Calculations with PET-OMat-S in UPET gave volume per atom, transverse speed of sound and shear modulus for 14 crystals that contain tantalum. The results are listed below.

| crystal | structure | volume per atom (Å³) | transverse speed of sound (km/s) | shear modulus (GPa) |
|---|---|---|---|---|
| TaNbN2 | Pmm2 | 11.0 | 4.4 | 219.9 |
| Ta2NbC3 | Immm | 11.3 | 3.8 | 173.8 |
| Zr3TaC4 | R-3m | 12.5 | 4.6 | 172.9 |
| Hf2TaNbC2N2 | R3m | 11.6 | 3.5 | 149.1 |
| Ta3NbSi2 | Fmm2 | 16.3 | 3.0 | 108.6 |
| TaAlCoPt | P4mm | 14.1 | 2.7 | 100.2 |
| TaVO4 | P2_1/c | 11.6 | 3.7 | 98.9 |
| Ta2Pt | I4/mcm | 17.7 | 2.4 | 96.0 |
| TaWSi2C4 | P3m1 | 12.1 | 3.2 | 82.0 |
| TaNbRu2 | P2/m | 16.1 | 2.6 | 80.7 |
| ZrTa3Si3Ge | Pm | 16.3 | 2.7 | 75.7 |
| Ta4Se3SN4 | I4mm | 13.9 | 2.6 | 73.4 |
| TiTaV2Si4 | Pmm2 | 14.4 | 2.6 | 43.9 |
| TaVP2O10 | Cm | 13.0 | 2.8 | 32.2 |

The volume per atom is largest for Ta2Pt (17.7 Å³) and smallest for TaNbN2 (11.0 Å³). Where the volume per atom is larger, the transverse speed of sound is mostly lower. Compare Ta3NbSi2 and Ta4Se3SN4. For Ta3NbSi2, the volume per atom is 16.3 Å³, for Ta4Se3SN4 it is 13.9 Å³. So the volume per atom of Ta3NbSi2 is larger. But the transverse speed of sound of Ta3NbSi2, 3.0 km/s, is higher than that of Ta4Se3SN4, 2.6 km/s. Split the table by whether the crystals contain carbon. The 4 that do have a mean volume per atom of 11.9 Å³. The others have a mean of 14.4 Å³.

The calculations say nothing about whether each crystal can be made. Some of them exist only on paper.